We calculated the density of states near the Fermi level, net spin moment per atom and degree of spin polarisation near the Fermi level of 13 crystals that contain manganese with WC, running SIESTA, and the values are set out in the table below. The atomic positions and cells had been relaxed with PBE before the present calculations were made.

| crystal | DOS within 0.2 eV of the Fermi level (states/eV per atom) | net moment per atom (μB) | degree of spin polarisation (%) |
|---|---|---|---|
| MnFe3 (Cmmm) | 0.984 | 1.85 | 46.15 |
| MnFe3Pt4 (I4/mmm) | 0.901 | 1.75 | 42.90 |
| MnNi2Sn (Heusler) | 0.625 | 1.04 | 24.10 |
| MnFe3 (P2/m) | 1.009 | 1.86 | 48.90 |
| MnCu2SnS4 (I-42m) | 0.107 | 0.61 | 16.83 |
| LaMn2Si2 (I4/mmm) | 0.619 | 0.74 | 18.49 |
| MnFe4Ni2 (R-3m) | 1.426 | 2.01 | 28.25 |
| Mn2GaAg4Sn (R-3m) | 0.327 | 1.04 | 20.01 |
| MnFe3Pd4 (I4/mmm) | 0.893 | 1.77 | 68.68 |
| Mn6GaPbC2 (P4/mmm) | 0.861 | 0.95 | 25.81 |
| MnFe3Ni4 (I4/mmm) | 0.879 | 1.73 | 39.28 |
| MnSnSe3 (R3) | 0.417 | 0.70 | 14.48 |
| Ta3Mn3Sb2 (Pmm2) | 0.651 | 0.72 | 30.79 |

Among the crystals of the table, MnFe4Ni2 had the highest density of states near the Fermi level, at 1.426 states/eV per atom, and MnCu2SnS4 the lowest, at 0.107 states/eV per atom. In most cases, a crystal with a higher density of states near the Fermi level than another also had a larger net spin moment per atom. This did not hold for Ta3Mn3Sb2 and Mn2GaAg4Sn. The density of states near the Fermi level of Ta3Mn3Sb2 was higher (0.651 states/eV per atom against 0.327 states/eV per atom), while its net spin moment per atom was smaller (0.72 μB against 1.04 μB). For the 4 crystals that contain tin, the mean density of states near the Fermi level was 0.369 states/eV per atom. For the rest of the table it was 0.914 states/eV per atom. The density of states near the Fermi level increased step by step along the series MnFe3Ni4 0.879 states/eV per atom, MnFe3Pd4 0.893 states/eV per atom, MnFe3Pt4 0.901 states/eV per atom, in which one element moved down its group and nothing else changed.

Such calculations left open whether all these crystals could be made. Some of them had never existed except on paper.